Volume per atom, formation energy and density of crystals of space group C2/m that contain sulfur

This table holds the volume per atom, formation energy and density that I calculated for 15 crystals of space group C2/m that contain sulfur. The calculations were done with PBEsol in SIESTA 5.4.2. The mean atomic mass is not a result of the calculations. It follows directly from the formula.

| crystal | volume per atom (Å³) | mean atomic mass (u) | formation energy (eV/atom) | density (g/cm³) |
|---|---|---|---|---|
| Co2NiSn2S2 | 15.3 | 68 | -0.42 | 7.394 |
| CoNi2Sn2S2 | 15.6 | 68 | -0.42 | 7.250 |
| NaCu3S2 | 15.9 | 46 | -0.46 | 4.832 |
| Ge3SnS4 | 20.6 | 58 | -0.46 | 4.676 |
| Tl2BiSbS4 | 26.0 | 108 | -0.46 | 6.939 |
| KCu3S2 | 17.2 | 49 | -0.53 | 4.731 |
| RbCu3S2 | 18.0 | 57 | -0.54 | 5.240 |
| SnPb4S5 | 25.8 | 111 | -0.63 | 7.141 |
| TiPt2SnS8 | 20.3 | 68 | -0.75 | 5.552 |
| TiMo2SnS8 | 19.6 | 51 | -0.91 | 4.344 |
| Ba2PbBiS6 | 28.0 | 88 | -0.97 | 5.236 |
| Mo2S3O3 | 18.6 | 42 | -1.13 | 3.750 |
| ZrTi2MoS8 | 19.1 | 45 | -1.28 | 3.914 |
| Mg4ZnS5 | 17.4 | 32 | -1.34 | 3.076 |
| Ta2SO4 | 20.9 | 65 | -2.28 | 5.208 |

- As a rule, the mean atomic mass is higher where the density is higher, though not in every case.
- This does not hold for Co2NiSn2S2 and Tl2BiSbS4. Although Co2NiSn2S2 has the higher density (7.394 g/cm³ against 6.939 g/cm³), its mean atomic mass of 68 u is lower than that of Tl2BiSbS4, 108 u.
- I find Tl2BiSbS4 less dense than Co2NiSn2S2 despite its heavier atoms. The volume per atom explains it: 26.0 Å³ against 15.3 Å³. Density is mean atomic mass over volume per atom, so the larger volume of Tl2BiSbS4 more than offsets its heavier atoms.
- I separated the 3 crystals that contain molybdenum from the rest. Their mean density is 4.003 g/cm³, that of the rest 5.606 g/cm³.
- I find the highest density for Co2NiSn2S2 (7.394 g/cm³) and the lowest for Mg4ZnS5 (3.076 g/cm³).

These calculations do not show whether all of these crystals can be made, and some of them exist only on paper.